For each of 11 films with (110) faces that contain arsenic, the electron affinity and ionisation energy were calculated using HSE06 as implemented in VASP, and the results are collected in the following table. Structural relaxation had been carried out with PBE before the present calculations.

```
crystal        crystal structure                     film  electron affinity (eV)  ionisation energy (eV)
AlAs(110)            zinc blende                    6.1 Å                    4.88                     5.8
BAs(110)             zinc blende                   15.3 Å                    4.48                     5.5
In2BiAs(110)                   –  10 Å, As at the surface                    4.45                     4.9
RuOsAs4(110)                P2/m                    5.3 Å                    4.26                     4.8
InAs(110)            zinc blende                   13.1 Å                    4.16                     5.2
MgSnAs2(110)               I-42d                    8.7 Å                    4.11                     5.6
Al2AsP(110)                    –   8 Å, As at the surface                    4.06                     6.0
Mg2As2O7(110)               C2/m                    5.2 Å                    4.04                     9.0
In2SbAs(110)                   –   9 Å, As at the surface                    4.00                     5.1
In2AsP(110)                    –   8 Å, As at the surface                    3.61                     5.3
LiCdAs(110)         half-Heusler                   11.2 Å                    3.57                     4.6
```

Across the table, the electron affinity is largest for AlAs(110) (4.88 eV) and smallest for LiCdAs(110) (3.57 eV). For the crystals considered here, knowing the electron affinity gives little indication of the ionisation energy.